The table below lists the distance to the site's neighbours and maximum gap near the Fermi level of 15 point defects in crystals that contain cadmium, which we calculate with r2SCAN in VASP.

| crystal | crystal structure | defect | mean distance to neighbours (Å) | max. gap near the Fermi level (eV) |
|---|---|---|---|---|
| Zn3CdTe2Se2 | Cmm2 | Sb-doped, cell of 32 atoms | 2.909 | 1.333 |
| Cd2HgTe3 | P3m1 | Se-doped, cell of 24 atoms | 2.707 | 0.393 |
| ZnCdSe2 | P3m1 | As-doped, cell of 36 atoms | 2.532 | 0.842 |
| Al2CdSe4 | spinel | 12.5% As | 2.548 | 1.223 |
| MgZnCdO3 | P2_1/m | Ga-doped, cell of 24 atoms | 2.139 | 1.438 |
| CdP2 | I4_122 | 25% Ag | 2.563 | 0.823 |
| CdSe | zinc blende | Cl-doped, cell of 32 atoms | 2.818 | 0.983 |
| Ga2CdS4 | spinel | 12.5% Sb | 2.597 | 0.765 |
| Cd3TeS2 | Cmc2_1 | Sb-doped, cell of 36 atoms | 2.818 | 0.696 |
| Cd4TeS3 | P-43m | As-doped, cell of 32 atoms | 2.605 | 0.797 |
| RbCdF3 | cubic perovskite | K-doped, cell of 40 atoms | 3.107 | 3.888 |
| Zn2Cd3HgS6 | Cm | Mg-doped, cell of 36 atoms | 2.432 | 1.462 |
| Cd3TeSe2 | P3m1 | 25% P | 2.578 | 0.297 |
| CdZnS2 | P3m1 | Mg-doped, cell of 36 atoms | 2.467 | 1.957 |
| CdAs2 | I4_122 | Ag-doped, cell of 24 atoms | 2.660 | 0.606 |

In this table, the distance to the site's neighbours does not follow the maximum gap near the Fermi level in any clear way. K-doped RbCdF3 has the largest maximum gap near the Fermi level in the table, 3.888 eV, and Cd3TeSe2 with 25% P has the smallest, 0.297 eV.